In this experiment 9 crystals that contain gold were calculated with LDA in SIESTA 5.4.2, and their mean nearest-neighbour distance and minimum direct gap are set out below. Unlike the other quantities, the mean atomic mass requires no calculation beyond the formula.

| crystal | structure | mean nearest-neighbour distance (Å) | mean atomic mass (u) | minimum direct gap (eV) |
|---|---|---|---|---|
| Cu5AuCl6 | P3m1 | 2.246 | 60.62 | 0.4 |
| AlGa2Au3O6 | C2/m | 1.962 | 71.11 | 0.6 |
| YAuO2 | P6_3/mmc | 2.067 | 79.47 | 2.6 |
| Cu5AuBr6 | P3m1 | 2.396 | 82.84 | 0.4 |
| LiAu3O2 | R-3m | 1.888 | 104.97 | 1.1 |
| Cu5AuI6 | P3m1 | 2.572 | 106.34 | 1.1 |
| AuIrS2 | R-3m | 2.306 | 113.33 | 1.3 |
| Cu2AuI3 | P3m1 | 2.559 | 117.46 | 0.6 |
| ScAuSn | half-Heusler | 2.757 | 120.21 | 1.4 |

The largest mean nearest-neighbour distance belongs to ScAuSn (2.757 Å) and the smallest to LiAu3O2 (1.888 Å). Sorting the table by mean nearest-neighbour distance shows the mean atomic mass increasing for the most part. The tendency fails for Cu5AuCl6 relative to LiAu3O2: the mean nearest-neighbour distance is larger for Cu5AuCl6 (2.246 Å, as against 1.888 Å), whereas the mean atomic mass is lower (60.62 u, as against 104.97 u).